Distance to the site's neighbours, substitution energy and change in volume per atom for a set of point defects in crystals that contain oxygen

Given below are distance to the site's neighbours, substitution energy and change in volume per atom of 12 point defects in crystals that contain oxygen, as calculated with WC using SIESTA 5.4.2.

| crystal | crystal structure | defect | mean distance to neighbours (Å) | substitution energy (eV) | change in volume (%) |
|---|---|---|---|---|---|
| K2CaC2O6 | R-3m | Ba-doped, cell of 44 atoms | 2.7778 | 0.59 | -0.24 |
| ZnCdO2 | R3m | Cl-doped, cell of 28 atoms | 2.5235 | 1.23 | 3.52 |
| PbO2 | P4_2/mnm | C-doped, cell of 24 atoms | 2.3011 | 6.58 | 1.94 |
| SnO2 | P4_2/mnm | Bi-doped, +3% biaxial strain in the (001) plane, cell of 24 atoms | 2.2137 | 2.44 | 2.02 |
| MgZnO2 | R-3m | N-doped, +2.4% biaxial strain in the (0001) plane, cell of 28 atoms | 2.1420 | 4.89 | -0.18 |
| LuYTa2O8 | P2 | Ti-doped, cell of 24 atoms | 2.0287 | 2.10 | -1.10 |
| YAuO2 | P6_3/mmc | Al-doped, cell of 32 atoms | 1.9977 | 2.74 | -4.23 |
| HfTi3O8 | Cmmm | Nb-doped, cell of 24 atoms | 1.9944 | 1.65 | 1.83 |
| Cu2O | Pn-3m | F-doped, cell of 24 atoms | 1.9782 | 1.31 | 2.62 |
| SrTiO3 | I4/mcm | Ta-doped, cell of 40 atoms | 1.9685 | 0.66 | 1.23 |
| WMoO6 | P4mm | Nb-doped, cell of 32 atoms | 1.9317 | -0.90 | 0.97 |
| NaCNO | R3m | P-doped, cell of 32 atoms | 1.6060 | 2.38 | 6.01 |

Knowing the substitution energy of a crystal here says little about its distance to the site's neighbours. At 6.58 eV, the substitution energy of C-doped PbO2 is the highest in the table. The lowest is that of Nb-doped WMoO6, at -0.90 eV. Neutral defects are considered. Energies are given for atoms exchanged with the pure elements.